### Results for elemental crystals (longitudinal speed of sound, shear modulus and transverse speed of sound)

For this table I ran VASP with PW91 on 16 elemental crystals and took their longitudinal speed of sound, shear modulus and transverse speed of sound from the output.

```
crystal  structure  longitudinal speed of sound (km/s)  shear modulus (GPa)  transverse speed of sound (km/s)
Ge         diamond                                 4.8                 41.9                              2.90
Ba             bcc                                 2.1                  5.8                              1.26
Ir             fcc                                 5.4                215.5                              3.15
Rh             fcc                                 6.1                149.1                              3.51
Si          I4/mmm                                 8.2                 47.1                              4.67
Pd             fcc                                 4.4                 41.7                              1.90
Si        P6_3/mmc                                 8.7                 62.2                              5.22
W              bcc                                 5.1                143.1                              2.76
Pt             fcc                                 3.9                 53.3                              1.61
Ta             bcc                                 4.1                 61.5                              1.94
Ni             fcc                                 6.0                 90.8                              3.19
Cu             fcc                                 4.8                 48.7                              2.36
Au             fcc                                 3.0                 17.5                              0.98
Ge        P4_32_12                                 4.4                 41.3                              2.73
Si         diamond                                 8.7                 63.0                              5.25
Ru             fcc                                 6.8                186.1                              3.92
```

I see a general trend: a higher longitudinal speed of sound usually comes with a higher transverse speed of sound. I'd point out Pd and Ta as a counterexample. Pd has a longitudinal speed of sound of 4.4 km/s and Ta one of 4.1 km/s, while their transverse speeds of sound are 1.90 km/s and 1.94 km/s, so the transverse speed of sound of Pd is lower. For the 3 crystals that contain silicon I get a mean longitudinal speed of sound of 8.5 km/s, against 4.7 km/s for all the others.